Table of band gap and density for crystals that contain oxygen

The band gap and density of 11 crystals that contain oxygen were calculated with LDA. The program was GPAW. The results are in the table.

```
crystal	band gap (eV)	density (g/cm³)
AlAuO2 (R-3m)	0.7	9.741
BaSrPb2O6 (P4/mmm)	0.0	8.229
In2O3 (R-3c)	1.3	7.488
TaSbO5 (Pm)	1.4	6.854
LuMgScO4 (I4mm)	2.7	6.840
SiGe3O8 (R-3)	1.9	6.315
CdAs2O6 (P-31m)	2.3	6.122
SnO2 (P2_13)	2.1	4.360
SiO2 (P4_2/mnm)	5.6	4.280
Al2O3 (R-3c)	6.3	4.026
Si2CO6 (C222)	5.8	2.640
```

- The density and the band gap mostly move in opposite ways. A crystal with a higher density usually has a smaller band gap.
- The trend fails for LuMgScO4 and SnO2. Their density values are 6.840 g/cm³ and 4.360 g/cm³. Their band gap values are 2.7 eV and 2.1 eV. The band gap of LuMgScO4 is larger, although its density is higher.
- The mean density is 4.412 g/cm³ for the 3 crystals that contain silicon. For the others it is 6.707 g/cm³.

With LDA, calculated band gaps usually come out smaller than measured ones.